Minimum direct gaps of crystals that contain lanthanum

These 12 crystals that contain lanthanum are listed with their minimum direct gaps, which we calculated with PBE in FLEUR. The mean atomic mass is not a calculated result. It follows directly from the formula.

```
crystal             minimum direct gap (eV)  mean atomic mass (u)
La2CdS4 (spinel)                       1.15                 74.07
LaInS3 (P3m1)                          1.43                 69.98
CsLaNF (R3m)                           1.54                 76.21
LaZnNO (P4/nmm)                        1.56                 58.57
La2ScAl3O9 (Cmmm)                      2.44                 36.51
La2MgO4 (I4/mmm)                       2.63                 52.30
SrLaNbZnO6 (F-43m)                     2.67                 48.08
La2LuAl3O9 (Cmmm)                      3.62                 45.18
NaLaHf2O6 (P4/mmm)                     3.63                 61.49
LaCl3 (P6_3/m)                         3.83                 61.31
Ba2LaSbO6 (R-3)                        3.85                 63.13
La2O3 (P-3m1)                          3.96                 65.16
```

Looking at minimum direct gap, the range runs from 1.15 eV for La2CdS4 up to 3.96 eV for La2O3. In this table, mean atomic mass and minimum direct gap show no clear relation. For the 8 crystals that contain oxygen, the mean minimum direct gap comes to 3.04 eV. The others average 1.99 eV.